# Results for crystals that contain silicon: density of states near the Fermi level, mean nearest-neighbour distance and net spin moment per atom

For this report I calculated the density of states near the Fermi level, mean nearest-neighbour distance and net spin moment per atom of 16 crystals that contain silicon with PBEsol, using VASP, and the results are collected in the table. I did not calculate the mean atomic mass, since it can be worked out from the chemical formula alone.

\begin{tabular}{lrrrr}
\hline
crystal & DOS within 0.2 eV of the Fermi level (states/eV per atom) & mean atomic mass (u) & mean nearest-neighbour distance (Å) & net moment per atom (μB) \\
\hline
SmRuSi (P4/nmm) & 3.7 & 93.17 & 2.6155 & 2.02 \\
GdFe2Si2 (I4/mmm) & 0.9 & 65.02 & 2.4103 & 1.40 \\
SmNi2Si3 (P6/mmm) & 1.6 & 58.67 & 2.4828 & 0.95 \\
LaCrSi (P4/nmm) & 0.8 & 73.00 & 2.6629 & 0.84 \\
FeSi (rock salt) & 1.4 & 41.97 & 2.3215 & 0.53 \\
ErNi2Si2 (I4/mmm) & 1.5 & 68.16 & 2.4227 & 0.53 \\
ErPt2Si2 (I4/mmm) & 1.5 & 122.72 & 2.5311 & 0.50 \\
MnMo2Si (Heusler) & 1.0 & 68.73 & 2.5984 & 0.38 \\
Cu2SiPbO6 (R3) & 0.5 & 45.84 & 1.8918 & 0.20 \\
AlCo5Si4 (P4/mmm) & 0.8 & 43.40 & 2.3616 & 0.19 \\
MgCrSi (C2) & 0.7 & 34.80 & 2.4955 & 0.16 \\
VNi2Pd3SiGe2 (Pm) & 0.7 & 73.44 & 2.3916 & 0.15 \\
Co2Ru2Si3Ge (Pm) & 0.6 & 59.61 & 2.3445 & 0.13 \\
VPtSi (P6\_3/mmc) & 0.9 & 91.37 & 2.5000 & 0.13 \\
Co2NiPd3Si3 (Pm) & 0.7 & 64.45 & 2.2939 & 0.09 \\
CoNiSi (P6\_3/mmc) & 0.7 & 48.57 & 2.2959 & 0.07 \\
\hline
\end{tabular}

I found the largest net spin moment per atom for SmRuSi, at 2.02 μB, while the smallest belongs to CoNiSi, at 0.07 μB. Crystals with a higher density of states near the Fermi level mostly have a larger net spin moment per atom as well, though this is a tendency and not a strict rule. An example that breaks the pattern is VPtSi compared with Cu2SiPbO6. Its density of states near the Fermi level (0.9 states/eV per atom) is higher than that of Cu2SiPbO6 (0.5 states/eV per atom), and still its net spin moment per atom (0.13 μB) is smaller than the 0.20 μB of Cu2SiPbO6. Not all of these crystals are necessarily possible to make, and calculations like mine cannot show which are. Some exist only on paper.